Calculated values of transverse speed of sound and electron–phonon coupling constant for 8 crystals of space group P4/mmm follow. All runs used PBEsol in the unnamed code.

```
crystal   transverse speed of sound (km/s)  electron–phonon coupling λ
NbWSi4                                4.68                        0.19
HfTiC2                                4.46                        0.23
TaCo2Ir                               3.22                        0.23
Ta2Al5Rh                              3.13                        0.84
NbMo                                  3.01                        0.33
Al3Ag                                 2.99                        0.38
Nb5Mo3                                2.83                        0.34
Ta5Mo3                                2.10                        0.57
```

Crystals with a higher transverse speed of sound mostly have a smaller electron–phonon coupling constant. One exception: Ta2Al5Rh has a higher transverse speed of sound than Nb5Mo3 (3.13 km/s against 2.83 km/s), while its electron–phonon coupling constant is larger (0.84 against 0.34). The 3 crystals that contain tantalum have a mean electron–phonon coupling constant of 0.55, the others one of 0.29.